Calculated volume per atom and effective hole mass for crystals of space group Cm that contain oxygen

The table lists the volume per atom and effective hole mass of 9 crystals of space group Cm that contain oxygen, calculated with PBEsol in GPAW. The column of mean atomic mass is taken from the formula of each crystal.

```json
[
  {"crystal": "Al3InO6", "volume per atom (Å³)": 10.646, "mean atomic mass (u)": 29.2, "hole mass (mₑ)": 2.807},
  {"crystal": "Y2ZrHfO7", "volume per atom (Å³)": 15.968, "mean atomic mass (u)": 50.9, "hole mass (mₑ)": 1.708},
  {"crystal": "ZnCd2Sn3O6", "volume per atom (Å³)": 17.403, "mean atomic mass (u)": 61.9, "hole mass (mₑ)": 0.321},
  {"crystal": "Mg2SiGeO6", "volume per atom (Å³)": 10.594, "mean atomic mass (u)": 24.5, "hole mass (mₑ)": 2.748},
  {"crystal": "Mg2GeSnO6", "volume per atom (Å³)": 11.863, "mean atomic mass (u)": 33.6, "hole mass (mₑ)": 4.336},
  {"crystal": "TaNbAl2O8", "volume per atom (Å³)": 11.888, "mean atomic mass (u)": 38.0, "hole mass (mₑ)": 2.672},
  {"crystal": "Zn4S3O", "volume per atom (Å³)": 17.179, "mean atomic mass (u)": 46.7, "hole mass (mₑ)": 0.365},
  {"crystal": "MgZnCd2O4", "volume per atom (Å³)": 13.870, "mean atomic mass (u)": 47.3, "hole mass (mₑ)": 0.341},
  {"crystal": "ScAl3O6", "volume per atom (Å³)": 10.365, "mean atomic mass (u)": 22.2, "hole mass (mₑ)": 3.918}
]
```

As a rule, the effective hole mass is smaller where the volume per atom is larger, with some exceptions. Mg2GeSnO6 runs against this: its volume per atom is larger than that of Mg2SiGeO6 (11.863 Å³ against 10.594 Å³), yet its effective hole mass is larger (4.336 mₑ against 2.748 mₑ).